Calculated values of change in volume per atom and distance to the site's neighbours follow for 6 point defects in crystals that contain aluminium. Method: MACE-MPA-0. Program: MACE 0.3.16.

```json
[
  {"crystal": "ScAlO3", "crystal structure": "Cm", "defect": "16.7% Ti", "change in volume (%)": -1.61, "mean distance to neighbours (Å)": 1.828},
  {"crystal": "AlGa7P6N2", "crystal structure": "R3m", "defect": "4.76% Zn", "change in volume (%)": -0.16, "mean distance to neighbours (Å)": 2.002},
  {"crystal": "Al6C3N2", "crystal structure": "R-3m", "defect": "Si-doped, cell of 44 atoms", "change in volume (%)": 0.02, "mean distance to neighbours (Å)": 1.884},
  {"crystal": "Al2Cu", "crystal structure": "Cmcm", "defect": "Ga-doped, cell of 36 atoms", "change in volume (%)": 0.18, "mean distance to neighbours (Å)": 2.782},
  {"crystal": "Al2InP3", "crystal structure": "P3m1", "defect": "Ge-doped, cell of 24 atoms", "change in volume (%)": 0.95, "mean distance to neighbours (Å)": 2.480},
  {"crystal": "Sc2AlN3", "crystal structure": "P-3m1", "defect": "Cd-doped, cell of 24 atoms", "change in volume (%)": 4.67, "mean distance to neighbours (Å)": 2.300}
]
```

Sorting by change in volume per atom roughly sorts by distance to the site's neighbours too. A larger change in volume per atom mostly means a larger distance to the site's neighbours. The trend fails for Cd-doped Sc2AlN3 and Ga-doped Al2Cu. Of the two, Cd-doped Sc2AlN3 has the larger change in volume per atom, at 4.67 % against 0.18 %. Yet its distance to the site's neighbours of 2.300 Å is smaller than the 2.782 Å of Ga-doped Al2Cu. The distance to the site's neighbours of Ga-doped Al2Cu is the largest in the set (2.782 Å). The distance to the site's neighbours of ScAlO3 with 16.7% Ti is the smallest (1.828 Å).